## A survey of crystals with the zinc-blende structure by calculated density and lattice parameter a

The table below collects the calculated density and lattice parameter a of 8 crystals with the zinc-blende structure, obtained with r2SCAN in VASP. The mean atomic mass is given by the chemical formula alone and was not calculated.

```
crystal  density (g/cm³)  a (Å)  mean atomic mass (u)
NaH                  1.1  5.178                 12.00
AlGa                 3.2  5.856                 48.35
BN                   3.5  3.613                 12.41
TiH                  4.0  4.329                 24.44
AgCl                 4.4  5.985                 71.66
TiSe                 4.5  5.727                 63.42
GaSb                 5.5  6.134                 95.74
PtSe                10.1  5.643                137.03
```

At the top of the range in density stands PtSe with 10.1 g/cm³, while NaH, with 1.1 g/cm³, sits at the bottom. A higher density is, for the most part, accompanied by a higher mean atomic mass. For BN, the density of 3.5 g/cm³ exceeds the 3.2 g/cm³ of AlGa, yet its mean atomic mass is lower, 12.41 u against 48.35 u, contrary to the trend. Compared with BN, AlGa has the heavier atoms, yet its volume per atom of 25.10 Å³, against 5.90 Å³, is enough to make it the less dense of the two.